# Crystals that contain zirconium: volume per atom, Poisson's ratio, transverse speed of sound and bulk modulus

The volume per atom, Poisson's ratio, transverse speed of sound and bulk modulus given here for 11 crystals that contain zirconium are computed values. They come from PET-OMat-S calculations carried out with UPET.

| crystal | volume per atom (Å³) | Poisson's ratio | transverse speed of sound (km/s) | bulk modulus (GPa) |
|---|---|---|---|---|
| Zr4Pt7Ge6 (Im-3m) | 17.27 | 0.425 | 1.4 | 151.7 |
| Sc2ZrNbAg4 (Pmm2) | 19.45 | 0.362 | 1.9 | 92.4 |
| ZrMnOsMo (I-4m2) | 15.65 | 0.356 | 2.3 | 188.8 |
| ZrWMo2Si4 (Pmm2) | 15.89 | 0.333 | 2.9 | 169.3 |
| ZrO2 (I4_1/amd) | 14.59 | 0.384 | 3.0 | 172.2 |
| Zr3WO8 (P-4m2) | 11.23 | 0.281 | 3.6 | 184.2 |
| ZrHf2VO8 (Cmmm) | 12.20 | 0.294 | 3.7 | 205.0 |
| ZrHfCN (Pm) | 12.36 | 0.221 | 4.0 | 234.5 |
| Zr3W2N5 (P-6m2) | 11.45 | 0.241 | 4.1 | 270.9 |
| Zr5TiN6 (Pmmm) | 11.76 | 0.269 | 4.3 | 238.1 |
| ZrTi5N6 (P-3m1) | 10.03 | 0.263 | 5.1 | 265.4 |

Volume per atom and transverse speed of sound tend to move in opposite directions. Where the volume per atom is larger, the transverse speed of sound is usually lower. The trend does not hold for ZrHfCN and Zr3WO8. ZrHfCN has a larger volume per atom than Zr3WO8 (12.36 Å³ and 11.23 Å³). Its transverse speed of sound of 4.0 km/s is still higher than the 3.6 km/s of Zr3WO8. The volume per atom of Sc2ZrNbAg4 is the largest in this set, at 19.45 Å³. At the other end, ZrTi5N6 has a volume per atom of 10.03 Å³.